Films with (010) faces compared by ionisation energy, minimum direct gap and electron affinity

This table covers 11 films with (010) faces and gives ionisation energy, minimum direct gap and electron affinity for each. The values come from PBEsol calculations run in VASP. Before these calculations, each structure was relaxed with PBE.

```
crystal         crystal structure                     film  ionisation energy (eV)  minimum direct gap (eV)  electron affinity (eV)
BaPSe3(010)                P2_1/c                    8.1 Å                   4.363                    0.206                    4.22
Sc3AlN4(010)                 C2/m                    7.8 Å                   3.534                    0.616                    2.92
Sc3Al2N5(010)                Immm                    8.9 Å                   3.959                    0.641                    3.32
AlIn4As5(010)                  Cm                    8.6 Å                   5.035                    0.928                    4.11
Ga4TeSe5(010)                   –  12 Å, Te at the surface                   5.250                    1.178                    4.14
HfSnO4(010)                  Cmmm                   10.3 Å                   7.011                    1.258                    5.82
In2Te2S(010)                   Cm                    8.5 Å                   5.492                    1.278                    4.21
Li2PdO2(010)                 Immm                    3.8 Å                   3.865                    1.560                    2.65
Al2AsP(010)                    Cm                    4.0 Å                   5.846                    2.167                    3.81
Li4SiGeS6(010)                 Cm                    5.9 Å                   5.754                    2.470                    3.38
HfO2(010)                  Pca2_1                    5.0 Å                   7.238                    3.553                    3.79
```

No crystal in the table exceeds HfO2(010) in minimum direct gap, at 3.553 eV. None falls below BaPSe3(010), at 0.206 eV. Sort the rows by minimum direct gap, and the ionisation energy mostly rises along with it. Li2PdO2(010) breaks the tendency. With 1.560 eV, its minimum direct gap is larger than the 0.928 eV of AlIn4As5(010). Its ionisation energy of 3.865 eV is lower than the 5.035 eV of AlIn4As5(010). The crystals that contain oxygen, 3 of them, have a mean minimum direct gap of 2.124 eV. For those that do not, it is 1.185 eV. Compare HfSnO4(010) (minimum direct gap 1.258 eV, ionisation energy 7.011 eV) with In2Te2S(010) (minimum direct gap 1.278 eV, ionisation energy 5.492 eV). The minimum direct gap is nearly equal, the ionisation energy is not.